# Calculated mean nearest-neighbour distance, Poisson's ratio, shear modulus and formation energy for crystals of three elements

Listed here are 17 crystals of three elements, each with its mean nearest-neighbour distance, Poisson's ratio, shear modulus and formation energy as calculated in the unnamed code at the r2SCAN+rVV10 level.

```
crystal          structure  mean nearest-neighbour distance (Å)  Poisson's ratio  shear modulus (GPa)  formation energy (eV/atom)
AlRu2Mo            Heusler                               2.6266            0.332               101.34                       -0.34
Ga2CoS4              P-3m1                               2.2683            0.323                18.73                       -0.77
YGa2N3               P-3m1                               2.1986            0.305                91.33                       -0.72
SrBi2O6              P-31m                               2.1572            0.305                38.74                       -1.55
MgSiP2               I-42d                               2.3218            0.301                36.88                       -0.52
GaBO3                 R-3c                               1.4981            0.270               119.86                       -2.40
CrCu2S4              P-42m                               2.1601            0.262                18.50                       -0.49
ZrPtSe4               P2/m                               2.5747            0.262                20.09                       -0.91
Ge3PbSe4                Pm                               2.5749            0.261                16.73                       -0.26
MgGeO3                 R-3                               1.8904            0.260               109.89                       -2.41
BaSr3Si8               R32                               2.6827            0.253                37.39                       -0.45
ZnCoTe2              P-4m2                               2.6452            0.247                13.27                       -0.15
SnPb3Te4             Pm-3m                               3.2271            0.243                28.11                       -0.44
W2MoO9                Cmmm                               1.8959            0.240               119.17                       -2.17
NbSnS4               P-3m1                               2.5214            0.231                27.02                       -0.89
WMoSe6                Amm2                               2.3850            0.225                26.54                       -0.03
YAlO3     cubic perovskite                               1.9888            0.217               157.79                       -3.60
```

The Poisson's ratio does not follow the mean nearest-neighbour distance in any recognisable pattern across this set. The 3 crystals that contain gallium have a mean Poisson's ratio of 0.299, while the others average 0.260.